For each of 8 crystals that contain yttrium the table gives mean nearest-neighbour distance, transverse speed of sound and minimum optical phonon frequency from MACE-MPA-0 calculations run in MACE 0.3.16.

| crystal | structure | mean nearest-neighbour distance (Å) | transverse speed of sound (km/s) | min. optical phonon at Γ (cm⁻¹) |
|---|---|---|---|---|
| Y2GaInS6 | P-6m2 | 2.539 | 2.05 | -136 |
| Y4SbClO4 | P2/m | 2.417 | 2.60 | -62 |
| Y2Sc2AlInAs6 | P2/m | 2.788 | 2.49 | 46 |
| Y3Ta2Al3O14 | C2 | 1.872 | 2.89 | 66 |
| YSc2GaN4 | R-3m | 2.257 | 4.27 | 78 |
| YSc3In2N6 | Cm | 2.247 | 4.28 | 100 |
| LaYSb2 | R-3m | 3.167 | 2.32 | 101 |
| YScO3 | R-3 | 2.127 | 3.92 | 116 |

Sorting by transverse speed of sound roughly reverses the order by mean nearest-neighbour distance, with smaller mean nearest-neighbour distances mostly among crystals of higher transverse speed of sound. An exception: YSc2GaN4 has a higher transverse speed of sound than Y3Ta2Al3O14 (4.27 km/s against 2.89 km/s), yet its mean nearest-neighbour distance is larger (2.257 Å against 1.872 Å). Of all entries, LaYSb2 reaches the largest mean nearest-neighbour distance, 3.167 Å, while Y3Ta2Al3O14 has the smallest mean nearest-neighbour distance, 1.872 Å.

Read negative phonon frequencies in the table as imaginary ones. One of them is enough to show that this form of the structure is not stable. Whether each of these crystals can actually be made is not settled by such calculations, and some are purely hypothetical.